**Crystals of two elements: Poisson's ratio, volume per atom, maximum zone-centre phonon frequency without LO shift and transverse speed of sound**

The values of Poisson's ratio, volume per atom, maximum zone-centre phonon frequency without LO shift and transverse speed of sound in the table come from CHGNet 0.3.0 calculations in the chgnet package on 20 crystals of two elements.

| crystal | Poisson's ratio | volume per atom (Å³) | max. phonon at Γ, no LO shift (cm⁻¹) | transverse speed of sound (km/s) |
|---|---|---|---|---|
| TiO2 (rutile) | 0.300 | 10.69 | 797 | 4.7 |
| TiO2 (P4_2/mnm) | 0.300 | 10.69 | 797 | 4.7 |
| ScN (rock salt) | 0.327 | 11.56 | 211 | 4.0 |
| SnO2 (rutile) | 0.334 | 12.59 | 661 | 2.9 |
| ZnS (wurtzite) | 0.350 | 20.28 | 250 | 2.4 |
| AlCo (CsCl type) | 0.352 | 11.63 | 207 | 3.0 |
| FeSi (P2_13) | 0.361 | 10.94 | 216 | 2.2 |
| Mg2Cu (antifluorite) | 0.368 | 20.23 | 194 | 2.0 |
| Gd2O3 (P-3m1) | 0.369 | 14.50 | 450 | 2.3 |
| SiO2 (P6_222) | 0.384 | 14.06 | 1133 | 3.7 |
| LaS (rock salt) | 0.394 | 25.37 | 172 | 1.8 |
| YMg (CsCl type) | 0.411 | 27.50 | 161 | 1.6 |
| NbAs (I4_1md) | 0.412 | 17.87 | 172 | 2.0 |
| LaZn (CsCl type) | 0.416 | 26.52 | 100 | 1.1 |
| WP (WC type) | 0.419 | 14.45 | 258 | 1.6 |
| CoSi2 (fluorite) | 0.425 | 12.86 | 177 | 2.3 |
| LaAs (rock salt) | 0.426 | 28.95 | 64 | 1.4 |
| AlPt3 (Cu3Au type) | 0.431 | 15.12 | 194 | 1.3 |
| YIn3 (Cu3Au type) | 0.449 | 25.16 | 70 | 0.8 |
| Cu2O (Pn-3m) | 0.494 | 13.08 | 518 | 0.5 |

Where the transverse speed of sound is higher, the Poisson's ratio is usually lower. One exception involves CoSi2 and LaS. The transverse speed of sound of CoSi2 is higher (2.3 km/s against 1.8 km/s), but its Poisson's ratio is higher (0.425 against 0.394). Splitting the table, we find a mean transverse speed of sound of 3.1 km/s for the 6 crystals that contain oxygen and of 2.0 km/s for all others.